For 11 crystals of space group Im-3m that contain gallium, the density, formation energy and volume per atom were calculated with PBEsol using VASP 6.6.1. The results are collected in the following table. The column for mean atomic mass requires no calculation of the kind described above. It is determined by the formula.

| crystal | mean atomic mass (u) | density (g/cm³) | formation energy (eV/atom) | volume per atom (Å³) |
|---|---|---|---|---|
| CrGa4 | 66.2 | 6.323 | -0.1587 | 17.4 |
| Ga4Cu | 68.5 | 6.421 | 0.0625 | 17.7 |
| Mn12Al3Ga | 50.6 | 7.263 | -0.0031 | 11.6 |
| Mn12AlGa3 | 56.0 | 8.066 | 0.0109 | 11.5 |
| Ga7Pt3 | 107.3 | 10.591 | -0.5433 | 16.8 |
| Ga4Co3Ir | 81.0 | 11.035 | -0.3231 | 12.2 |
| MnGa4Ir3 | 113.8 | 14.068 | -0.3096 | 13.4 |
| Ga4NiIr3 | 114.3 | 14.095 | -0.3758 | 13.5 |
| Al3GaIr4 | 114.9 | 14.165 | -0.8024 | 13.5 |
| Ga4FeIr3 | 113.9 | 14.224 | -0.3485 | 13.3 |
| Ga4CoIr3 | 114.3 | 14.225 | -0.3659 | 13.3 |

The volume per atom and the density do not appear to be related in any clear way here. The density equals the mean atomic mass divided by the volume per atom. With the mass in u and the volume in Å³, the quotient is multiplied by 1.6605 to give g/cm³. The largest volume per atom in the table belongs to Ga4Cu, at 17.7 Å³. The smallest belongs to Mn12AlGa3, at 11.5 Å³.